The table lists 15 sheets that contain molybdenum together with their ionisation energy and electron affinity. All values were calculated with HSE06@PBE in GPAW 26.7.0. The geometries used here come from an earlier relaxation with rev-vdW-DF2.

<table>
<tr><th>crystal</th><th>form</th><th>ionisation energy (eV)</th><th>electron affinity (eV)</th></tr>
<tr><td>WMoTe2Se2</td><td>single layer</td><td>5.015</td><td>3.2</td></tr>
<tr><td>WMoTe4</td><td>single layer</td><td>4.859</td><td>3.3</td></tr>
<tr><td>WMoTe3Se</td><td>2 layers</td><td>4.677</td><td>3.3</td></tr>
<tr><td>WMoSe4</td><td>single layer</td><td>5.330</td><td>3.3</td></tr>
<tr><td>MoTeSe</td><td>single layer</td><td>5.098</td><td>3.5</td></tr>
<tr><td>MoSe2</td><td>turned 180°, Se over a hollow</td><td>5.329</td><td>3.6</td></tr>
<tr><td>MoTe2</td><td>4 layers</td><td>4.814</td><td>3.7</td></tr>
<tr><td>MoS2</td><td>3 layers</td><td>5.569</td><td>3.9</td></tr>
<tr><td>MoSiH4N2</td><td>2 layers</td><td>6.933</td><td>4.0</td></tr>
<tr><td>MoCl3</td><td>single layer</td><td>5.915</td><td>4.3</td></tr>
<tr><td>CdMoTeO6</td><td>2 layers</td><td>8.944</td><td>4.4</td></tr>
<tr><td>MoBr2O2</td><td>single layer</td><td>7.616</td><td>5.3</td></tr>
<tr><td>MoSnO5</td><td>2 layers</td><td>9.507</td><td>5.4</td></tr>
<tr><td>WMoBr4O4</td><td>2 layers</td><td>7.559</td><td>5.4</td></tr>
<tr><td>MoO3</td><td>single layer</td><td>9.568</td><td>6.3</td></tr>
</table>

Look at the column for the ionisation energy. Its largest entry, 9.568 eV, is that of MoO3. Its smallest entry, 4.677 eV, is that of WMoTe3Se. Compare any two crystals in the table. In most cases, the one with the larger electron affinity also has the higher ionisation energy. An example against the trend is MoTe2 compared with WMoSe4. With 3.7 eV against 3.3 eV, MoTe2 has the larger electron affinity. Its ionisation energy, however, is lower: 4.814 eV against 5.330 eV. Some crystals here contain oxygen, namely 5 of them. Their ionisation energy averages 8.639 eV. The rest average 5.354 eV.